Crystals that contain palladium: density, minimum optical phonon frequency and mean nearest-neighbour distance

The following data cover 13 crystals that contain palladium. Their density, minimum optical phonon frequency and mean nearest-neighbour distance were calculated with PBEsol, using GPAW 26.7.0.

| crystal | density (g/cm³) | min. optical phonon at Γ (cm⁻¹) | mean nearest-neighbour distance (Å) |
|---|---|---|---|
| LiAl2Pd (Heusler) | 4.990 | 197.24 | 2.625 |
| Ti2ZnPd (P4/mmm) | 7.349 | 123.45 | 2.696 |
| LiGa2Pd (Heusler) | 7.412 | 145.63 | 2.640 |
| LiPdSn2 (Heusler) | 7.822 | 77.34 | 2.892 |
| LiIn2Pd (Heusler) | 8.249 | 125.08 | 2.820 |
| MgPdBi (half-Heusler) | 8.487 | 133.97 | 2.784 |
| AlAg2Pd (F-43m) | 9.350 | 126.25 | 2.721 |
| BaPd2Bi2 (P4/mmm) | 9.555 | 13.53 | 2.947 |
| TiPd3 (Cu3Au type) | 10.520 | 144.32 | 2.736 |
| HfPdGe (half-Heusler) | 10.621 | 172.99 | 2.628 |
| InAuPdSn (P3m1) | 10.734 | 83.82 | 2.732 |
| CuAgPd2 (Heusler) | 11.036 | 144.19 | 2.658 |
| PdRu (P4/mmm) | 12.376 | 165.43 | 2.673 |

The minimum optical phonon frequency ranges from 13.53 cm⁻¹ for BaPd2Bi2 to 197.24 cm⁻¹ for LiAl2Pd. Crystals with a larger mean nearest-neighbour distance tend to have a lower minimum optical phonon frequency. One departure from the tendency involves MgPdBi and Ti2ZnPd. Although MgPdBi has the larger mean nearest-neighbour distance of the two, at 2.784 Å against 2.696 Å, its minimum optical phonon frequency of 133.97 cm⁻¹ is higher than the 123.45 cm⁻¹ of Ti2ZnPd. Down the group the minimum optical phonon frequency decreases without interruption (LiAl2Pd 197.24 cm⁻¹, LiGa2Pd 145.63 cm⁻¹, LiIn2Pd 125.08 cm⁻¹).